Band gap and effective electron mass in crystals of four elements

The table holds calculated band gap and effective electron mass. It covers 10 crystals of four elements. The calculations used PBE+D3(BJ) in CP2K. Before these calculations, the structures were relaxed with PBE. Unlike the other columns, the mean atomic mass follows from the formula.

| crystal | mean atomic mass (u) | band gap (eV) | electron mass (mₑ) |
|---|---|---|---|
| SiGe2SnO8 (Pmmm) | 35 | 1.33 | 0.22 |
| ZnCdSn2O6 (R3) | 51 | 1.05 | 0.16 |
| Li6AsPO8 (Pm) | 17 | 4.41 | 0.78 |
| GaIn2BiSe6 (R3) | 98 | 0.66 | 0.24 |
| Zn3CdTe2Se2 (Cmm2) | 90 | 0.62 | 0.07 |
| Zn3Ga2GeO8 (Cm) | 38 | 0.93 | 0.18 |
| Mg4SiSnO8 (F-43m) | 27 | 3.07 | 0.32 |
| CsKSnCl6 (F-43m) | 56 | 2.47 | 0.58 |
| KNa7B4O10 (P1) | 18 | 3.64 | 0.52 |
| Si6GeSnO16 (Fmmm) | 26 | 3.28 | 0.37 |

Li6AsPO8 has the largest effective electron mass in the table, 0.78 mₑ. Zn3CdTe2Se2 has the smallest effective electron mass, 0.07 mₑ. There is a positive tendency. Where the band gap is larger, the effective electron mass is mostly larger too. Not every pair fits. For ZnCdSn2O6 the band gap is 1.05 eV and the effective electron mass is 0.16 mₑ. For GaIn2BiSe6 they are 0.66 eV and 0.24 mₑ. The effective electron mass of ZnCdSn2O6 is smaller, although its band gap is larger. Split the table. The 3 crystals that contain zinc average 0.14 mₑ in effective electron mass. The others average 0.43 mₑ.